Computed minimum direct gap, surface energy and mean nearest-neighbour distance for films that contain bismuth

The table lists the minimum direct gap, surface energy and mean nearest-neighbour distance of 12 films that contain bismuth, calculated with PBE in VASP.

```
crystal           crystal structure   film  minimum direct gap (eV)  surface energy (J/m²)  mean nearest-neighbour distance (Å)
SrMg2Bi2(11-20)               P-3m1  7.3 Å                     0.49                    0.5                                3.007
SrAuBi(11-20)              P6_3/mmc  4.9 Å                     0.80                    0.5                                2.908
Ga3BiAs2(100)                 I-4m2  8.5 Å                     0.25                    0.4                                2.531
Na2BiSbO4(100)                   C2  5.9 Å                     2.09                    0.4                                2.106
SrCa2BiP(110)                P4/mmm  9.2 Å                     0.63                    0.4                                2.928
BiVO4(110)                 I4_1/amd  5.2 Å                     3.20                    0.4                                1.812
BaCd2BiSb(11-20)               P3m1  9.9 Å                     0.41                    0.3                                3.032
Al4Bi2SbP(11-20)               P3m1  8.7 Å                     1.08                    0.3                                2.586
GaInBiAs(11-20)                 R3m  4.5 Å                     1.34                    0.3                                2.577
TlBiSe2(11-20)                 R-3m  8.6 Å                     1.39                    0.2                                2.851
BiSb3Te5Se(010)                  Cm  8.5 Å                     1.04                    0.2                                2.788
CsBiF6(11-20)                   R-3  4.1 Å                     3.18                    0.1                                2.158
```

The minimum direct gap and the mean nearest-neighbour distance tend to run in opposite directions: a larger minimum direct gap usually comes with a smaller mean nearest-neighbour distance. The tendency fails for SrAuBi(11-20) and Ga3BiAs2(100). Although SrAuBi(11-20) has the larger minimum direct gap, 0.80 eV against 0.25 eV, its mean nearest-neighbour distance of 2.908 Å is larger than the 2.531 Å of Ga3BiAs2(100). The comparison of TlBiSe2(11-20) with Al4Bi2SbP(11-20) likewise departs from the trend: with a larger minimum direct gap of 1.39 eV against 1.08 eV, TlBiSe2(11-20) still has a larger mean nearest-neighbour distance, 2.851 Å compared with 2.586 Å. Averaged over the 3 crystals that contain strontium, the minimum direct gap is 0.64 eV, compared with 1.55 eV for the rest. BiVO4(110) shows the largest minimum direct gap in the table, 3.20 eV, while Ga3BiAs2(100) shows the smallest, 0.25 eV.